For 7 films with (100) faces, the mean nearest-neighbour distance and surface energy were calculated with EAM using LAMMPS, and the results are given below.

```
crystal        crystal structure    film  mean nearest-neighbour distance (Å)  surface energy (J/m²)
FeCo4(100)                  C2/m  10.7 Å                                2.460                   2.18
Fe3Ni2Pt(100)               Cmmm   3.7 Å                                2.507                   2.17
AlPb(100)                   C2/m  10.6 Å                                2.961                   0.50
Al6Co(100)                  C2/m   8.6 Å                                2.532                   0.71
FeNi(100)                   C2/m  12.3 Å                                2.491                   1.55
Al4Ag3(100)                 C2/m  11.4 Å                                2.820                   1.06
CoNiPt(100)               P4/nmm   6.6 Å                                2.479                   2.56
```

As a tendency, the mean nearest-neighbour distance decreases as the surface energy increases, so crystals with a higher surface energy mostly show a smaller mean nearest-neighbour distance. Fe3Ni2Pt(100) goes against this tendency: its surface energy is higher than that of FeNi(100) (2.17 J/m² against 1.55 J/m²), yet its mean nearest-neighbour distance is larger (2.507 Å against 2.491 Å).

The 3 crystals that contain aluminium have a mean surface energy of 0.76 J/m², while the others have one of 2.12 J/m². Among these crystals, the surface energy is highest for CoNiPt(100) (2.56 J/m²) and lowest for AlPb(100) (0.50 J/m²).